Volume per atom, formation energy, minimum optical phonon frequency and density calculated for crystals that contain titanium

Using SevenNet 0.13.0 with SevenNet-0+D3(BJ), we calculated the volume per atom, formation energy, minimum optical phonon frequency and density of 12 crystals that contain titanium. The table summarizes the values.

| crystal | volume per atom (Å³) | formation energy (eV/atom) | min. optical phonon at Γ (cm⁻¹) | density (g/cm³) |
|---|---|---|---|---|
| TiAl2PbO6 (P4/mmm) | 10.16 | -2.2961 | -361.11 | 6.617 |
| TiZn2SnO6 (R3) | 11.07 | -2.0222 | 116.03 | 5.903 |
| HfTi2Pb3O9 (Cmmm) | 12.95 | -2.4693 | -175.74 | 8.889 |
| TiSnPb2O6 (P2_1/c) | 12.96 | -1.9663 | -165.63 | 8.673 |
| TiSnPb2O6 (P4/mmm) | 13.07 | -1.9413 | -185.15 | 8.600 |
| ZrTiPb2O6 (P2_1/c) | 13.27 | -2.4437 | -194.76 | 8.127 |
| Sr2TiPbO6 (I4/m) | 13.33 | -2.5251 | -65.42 | 6.554 |
| ZrTiPb2O6 (P4/mmm) | 13.56 | -2.4090 | -211.99 | 7.956 |
| TiSiO4 (F222) | 16.66 | -2.9072 | 15.94 | 2.325 |
| ZrHf2TiS8 (P2/m) | 20.65 | -1.5844 | 30.53 | 5.042 |
| TiSiO4 (P-6m2) | 20.78 | -2.8951 | -57.08 | 1.864 |
| ZrHfTi2Se8 (Cmm2) | 24.11 | -1.0962 | -29.02 | 5.723 |

- At the upper end of the volume per atom values is ZrHfTi2Se8, with 24.11 Å³. At the lower end is TiAl2PbO6, with 10.16 Å³.
- The density and the volume per atom mostly move in opposite directions. A crystal with a higher density usually has a smaller volume per atom.
- Compare ZrTiPb2O6 (P2_1/c) and TiZn2SnO6: the density is higher for ZrTiPb2O6 (P2_1/c) (8.127 g/cm³ as opposed to 5.903 g/cm³), yet the volume per atom of ZrTiPb2O6 (P2_1/c) is larger, at 13.27 Å³ against 11.07 Å³.
- Density equals mean atomic mass divided by volume per atom. For ZrTiPb2O6 (P2_1/c), the volume per atom is larger than for TiZn2SnO6, but the mean atomic mass is 65 u against 39 u. The heavier atoms explain why ZrTiPb2O6 (P2_1/c) is still the denser of the two.
- Taking the 7 crystals that contain lead as one group, their mean volume per atom is 12.76 Å³. The remaining crystals have a mean of 18.65 Å³.

Negative values in the phonon frequency table are the usual way of listing imaginary frequencies. Any such entry means the structure, as given, is not stable.